## Lattice parameter a and minimum optical phonon frequency of crystals of space group P-62m that contain phosphorus

This section reports calculated lattice parameter a and minimum optical phonon frequency for 16 crystals of space group P-62m that contain phosphorus. All values come from PET-OMat-S calculations carried out in UPET.

| crystal | a (Å) | min. optical phonon at Γ (cm⁻¹) |
|---|---|---|
| NiReP | 5.76 | 96.4 |
| CuPdP | 6.15 | 44.1 |
| Mn3Cu3AsP2 | 6.20 | -94.2 |
| CrFePt2P2 | 6.31 | -52.7 |
| PdPtP | 6.36 | -64.9 |
| CrGaP | 6.45 | 113.8 |
| LiMgP | 6.53 | 114.5 |
| FeAgP | 6.77 | -94.0 |
| Ti3P2S3 | 6.78 | 41.6 |
| FeAuP | 6.86 | -129.2 |
| MgAuP | 6.87 | -70.7 |
| ScGaP | 6.97 | -85.2 |
| Hf3P2S3 | 7.09 | 64.3 |
| Zr3P2S3 | 7.14 | 36.3 |
| SrLiP | 7.35 | 96.2 |
| Sn3P2S3 | 7.47 | -101.4 |

There is no evident trend linking the lattice parameter a to the minimum optical phonon frequency across these entries.

In the phonon table, imaginary frequencies are listed as negative values. Any such entry indicates that the structure is unstable in this form.